Listing of ionisation energy, minimum direct gap and electron affinity for films with (10-10) faces

Below are 10 films with (10-10) faces with their ionisation energy, minimum direct gap and electron affinity, each calculated in GPAW using PBE0@PBE. Structure relaxation precedes these calculations and uses PBEsol.

| crystal | crystal structure | film | ionisation energy (eV) | minimum direct gap (eV) | electron affinity (eV) |
|---|---|---|---|---|---|
| ZnTe(10-10) | wurtzite | 14.8 Å | 6.0 | 3.18 | 2.8 |
| CsMgCl3(10-10) | P6_3/mmc | 18.7 Å | 7.6 | 7.19 | 0.4 |
| CdS(10-10) | wurtzite | 10.7 Å | 6.9 | 3.09 | 3.8 |
| Zn2SeS(10-10) | P6_3mc | 13.4 Å | 6.6 | 3.40 | 3.2 |
| GaP(10-10) | wurtzite | 13.3 Å | 6.0 | 2.89 | 3.3 |
| Ga2BN3(10-10) | – | 8 Å, B at the surface | 7.1 | 4.03 | 3.1 |
| SiC(10-10) | wurtzite | 13.3 Å, H-capped | 5.9 | 4.65 | 1.7 |
| GaSb(10-10) | – | 8 Å, Sb at the surface | 5.2 | 1.90 | 3.4 |
| CdPbS2(10-10) | R-3m | 3.5 Å | 5.1 | 2.26 | 3.1 |
| SrLi4P2(10-10) | R-3m | 6.1 Å | 3.8 | 1.35 | 2.5 |

The minimum direct gap ranges from 1.35 eV for SrLi4P2(10-10) to 7.19 eV for CsMgCl3(10-10). As a rule, where the minimum direct gap is larger, the ionisation energy is higher too. Compare SiC(10-10) with CdS(10-10): the minimum direct gap of SiC(10-10) is larger at 4.65 eV (against 3.09 eV), but its ionisation energy of 5.9 eV is lower than the 6.9 eV of CdS(10-10).